This memo covers 7 sulfur-doped crystals that contain chlorine. For each one the table gives the change in volume per atom, gap between filled and empty levels and distance to the site's neighbours, calculated with PBE+D3(BJ) in the unnamed code.

```
crystal    crystal structure                                                               defect  change in volume (%)  gap between filled and empty levels (eV)  mean distance to neighbours (Å)
Ir2Br3Cl3                 Pm                                            S-doped, cell of 32 atoms                 -0.37                                       0.5                             2.25
VBrCl                     Cm                                            S-doped, cell of 36 atoms                 -1.16                                       0.1                             2.33
Ti2BrN2Cl               Pmm2                                            S-doped, cell of 24 atoms                 -0.92                                       0.0                             2.41
HfTiCl8                   P2                                            S-doped, cell of 30 atoms                 -0.39                                       0.7                             2.52
ScCl3                    R-3  S-doped, +1.5% biaxial strain in the (0001) plane, cell of 32 atoms                 -0.24                                       0.8                             2.55
ZrPCl                   P3m1  S-doped, +2.4% biaxial strain in the (0001) plane, cell of 27 atoms                 -1.45                                       0.0                             2.59
Cd2BrCl3                P3m1                                            S-doped, cell of 24 atoms                 -1.10                                       0.0                             2.60
```

Taking only the 4 crystals that contain bromine, I get a mean gap between filled and empty levels of 0.1 eV, compared with 0.5 eV for all other entries. Crystals with a larger gap between filled and empty levels tend to have a larger change in volume per atom as well, though not in every case. One exception is S-doped VBrCl: its gap between filled and empty levels is larger than that of S-doped Ti2BrN2Cl (0.1 eV against 0.0 eV), yet its change in volume per atom is smaller (-1.16 % against -0.92 %).